For 17 crystals of space group P4/mmm that contain oxygen, the minimum direct gaps were calculated with PBE0 using VASP. The results are given in the table below. The geometries used here were taken from earlier relaxations with r2SCAN. The mean atomic mass column was determined from the composition alone and did not depend on the calculations.

| crystal | mean atomic mass (u) | minimum direct gap (eV) |
|---|---|---|
| Mg2ScNbO6 | 28.25 | 3.80 |
| Ca2ScNbO6 | 31.40 | 3.39 |
| Cs2CaV4O12 | 36.93 | 4.73 |
| Cs2BaV4O12 | 42.05 | 5.01 |
| Ba2SrTi3O9 | 43.32 | 4.04 |
| Sr2TiSnO6 | 43.78 | 4.50 |
| SrTi2PbO6 | 48.65 | 4.14 |
| Sr2ScTaO6 | 49.71 | 3.57 |
| Ba2ScNbO6 | 50.85 | 2.64 |
| Ba2NbInO6 | 57.84 | 3.48 |
| ScNbPb2O6 | 64.83 | 3.13 |
| TiSnPb2O6 | 67.70 | 3.78 |
| BaSn2PbO6 | 67.79 | 4.21 |
| BaHf2SnO6 | 70.90 | 4.96 |
| HfTiPb2O6 | 73.68 | 3.57 |
| BaHf2PbO6 | 79.75 | 5.58 |
| Hf3SnPb2O9 | 80.84 | 3.85 |

The mean atomic mass and the minimum direct gap did not show any consistent trend with respect to each other in this set. These results do not indicate whether every crystal can be made. Some of the structures exist only as theoretical proposals.